**Calculated ionisation energy, electron affinity and band gap, films that contain chlorine**

The table covers 9 films that contain chlorine. Their ionisation energy, electron affinity and band gap were not measured but calculated, using PBE as implemented in GPAW. All crystal structures came from an earlier relaxation with PBEsol.

```
crystal	crystal structure	film	ionisation energy (eV)	electron affinity (eV)	band gap (eV)
Ca2SbCl(11-20)	P3m1	6.9 Å	3.8	2.80	1.008
Al2Ga2SbP2Cl3(100)	–	10 Å, Sb at the surface	5.1	3.70	1.352
SrCl2(010)	Pnnm	6.6 Å	7.5	2.38	5.152
Cs2HfCl6(110)	Fm-3m	10.9 Å	7.1	3.04	4.097
PbCl2(010)	Pnma	9.0 Å	7.0	3.46	3.529
CsCl(110)	rock salt	7.3 Å	5.3	1.38	3.917
Na3YCl6(11-20)	R-3	7.0 Å	7.1	2.48	4.591
Ge4Cl(111)	–	13 Å, H-capped, Cl at the surface	5.9	5.60	0.267
CuCl(110)	zinc blende	9.4 Å	4.6	3.57	1.062
```

A larger band gap tended to go with a higher ionisation energy in this table. Not every pair followed it. Al2Ga2SbP2Cl3(100) had a larger band gap than Ge4Cl(111) (1.352 eV against 0.267 eV), but an ionisation energy of 5.1 eV, which was lower than the 5.9 eV of Ge4Cl(111).